## Ionisation energy, band gap and electron affinity calculated for films that contain zinc

The table gives the ionisation energy, band gap and electron affinity calculated for 8 films that contain zinc. The calculations were performed with CP2K at the PBE+D3 level. The atomic positions and cell parameters had been optimized with PBE before these calculations were performed.

```
crystal	crystal structure	film	ionisation energy (eV)	band gap (eV)	electron affinity (eV)
K4ZnP2(11-20)	R-3m	8.5 Å	2.776	0.2	2.54
ZnIn2Se4(101)	I-42m	15.7 Å	5.756	0.9	4.91
ZnAs(001)	Pbca	7.6 Å	4.753	0.9	3.90
CaZn2As2(11-20)	P-3m1	8.4 Å	4.226	0.9	3.33
MgZnO2(10-10)	R-3m	3.5 Å	5.571	1.4	4.21
ZnCdTeSe(11-20)	R3m	6.6 Å	5.337	1.6	3.77
MgZn3O4(11-20)	P3m1	6.6 Å	6.002	1.8	4.23
ZnS(10-10)	wurtzite	10.0 Å	6.053	2.2	3.82
```

Crystals with a larger band gap tend to have a higher ionisation energy as well. A deviation is observed for ZnCdTeSe(11-20) compared with ZnIn2Se4(101). Its band gap is larger (1.6 eV against 0.9 eV), but its ionisation energy (5.337 eV) is lower than that of ZnIn2Se4(101) (5.756 eV).